## Ionisation energy, electron affinity and band gap of films with (010) faces

The table holds calculated ionisation energy, electron affinity and band gap for 6 films with (010) faces. The method was optB88-vdW, and the program was CP2K. Structure relaxation was done earlier, with PBEsol.

| crystal | crystal structure | film | ionisation energy (eV) | electron affinity (eV) | band gap (eV) |
|---|---|---|---|---|---|
| Y4InN5(010) | Immm | 9.7 Å | 3.753 | 2.920 | 0.8 |
| YSc3InN5(010) | Imm2 | 4.6 Å | 3.974 | 2.832 | 1.1 |
| ZnCd2Te3(010) | Imm2 | 20.2 Å | 5.230 | 3.997 | 1.2 |
| AlBN2(010) | Cm | 5.4 Å | 5.318 | 3.184 | 2.1 |
| BaH2(010) | Pnma | 8.2 Å | 3.913 | 1.315 | 2.6 |
| LiGaS2(010) | Pna2_1 | 15.8 Å | 6.591 | 3.771 | 2.8 |

Of all the crystals, LiGaS2(010) has the highest ionisation energy. It is 6.591 eV. At the other end stands Y4InN5(010), with 3.753 eV. The electron affinity and the ionisation energy mostly rise together. A crystal with a larger electron affinity usually has a higher ionisation energy. The trend has exceptions. One is Y4InN5(010). Its electron affinity is 2.920 eV, above the 2.832 eV of YSc3InN5(010). But its ionisation energy, 3.753 eV, is lower than the 3.974 eV of YSc3InN5(010).